For 12 crystals of space group Pm that contain carbon we calculated the mean nearest-neighbour distances with PBE in GPAW 26.7.0, and the results are gathered in the table below. The mean atomic mass in the table was not calculated but simply worked out from each formula.

| crystal | mean nearest-neighbour distance (Å) | mean atomic mass (u) |
|---|---|---|
| Si3Pb5C4 | 2.0842 | 97 |
| GeSn2C | 2.2104 | 81 |
| HfTa2NbV2C4 | 2.1463 | 78 |
| GeSn3C2 | 2.2820 | 75 |
| Si3Sn5C4 | 2.0466 | 60 |
| Si3Ge2PbC2 | 2.1336 | 58 |
| Si5Sn2C | 2.2255 | 49 |
| Si3Ge5C4 | 1.9490 | 41 |
| Si2GeC | 2.0152 | 35 |
| Si5GeSnC5 | 1.9711 | 33 |
| Si3GeC2 | 1.9842 | 30 |
| Si4GeC3 | 1.8572 | 28 |

Crystals with a higher mean atomic mass mostly have a larger mean nearest-neighbour distance as well, although the trend is not strict. One exception to this is Si3Pb5C4, which has a higher mean atomic mass than Si5Sn2C (97 u against 49 u), yet its mean nearest-neighbour distance of 2.0842 Å is smaller than the 2.2255 Å of Si5Sn2C. The series Si3Ge5C4 1.9490 Å, Si3Sn5C4 2.0466 Å, Si3Pb5C4 2.0842 Å replaces one element by the next heavier one in its group, and the mean nearest-neighbour distance increases each time. The largest mean nearest-neighbour distance in the table belongs to GeSn3C2 (2.2820 Å), and the smallest to Si4GeC3 (1.8572 Å).